We computed the bulk modulus, elastic constant C13 and maximum zone-centre phonon frequency without LO shift of 12 crystals that contain rubidium at the PBE level in VASP, and the table gathers the values.

```
crystal      structure  bulk modulus (GPa)  C13 (GPa)  max. phonon at Γ, no LO shift (cm⁻¹)
CsRbICl           P4mm                 8.6          4                                  89.4
Cs2Rb2PI          R-3m                 7.4          5                                 164.1
Cs2Rb2BrCl3       P4mm                14.7          5                                 128.9
Rb2LiFeF6        P-3m1                23.2          6                                 553.5
Rb3K3Cu2O2       P-4m2                15.4          7                                 267.1
CsRbAu2         P4/mmm                11.2          7                                  80.2
Rb3K3Ag2O2       P-4m2                15.4          7                                 260.0
Rb2PdC2          P-3m1                30.9          9                                1809.2
Rb2Na2PBr         P4mm                14.4         11                                 234.6
CsRbF2          P4/mmm                22.8         12                                 160.2
RbScZnN2         P-4m2                52.3         14                                 471.2
RbNaTa2O6       P4/mmm               188.7         75                                 831.0
```

Rb2PdC2 has the highest maximum zone-centre phonon frequency without LO shift in the table, at 1809.2 cm⁻¹, and CsRbAu2 has the lowest maximum zone-centre phonon frequency without LO shift, at 80.2 cm⁻¹. Crystals with a higher bulk modulus tend to have a higher maximum zone-centre phonon frequency without LO shift as well, though not necessarily without exceptions. One departure concerns Cs2Rb2BrCl3 and Cs2Rb2PI. With 14.7 GPa, Cs2Rb2BrCl3 has a higher bulk modulus than Cs2Rb2PI with 7.4 GPa, but its maximum zone-centre phonon frequency without LO shift is lower: 128.9 cm⁻¹ compared with 164.1 cm⁻¹.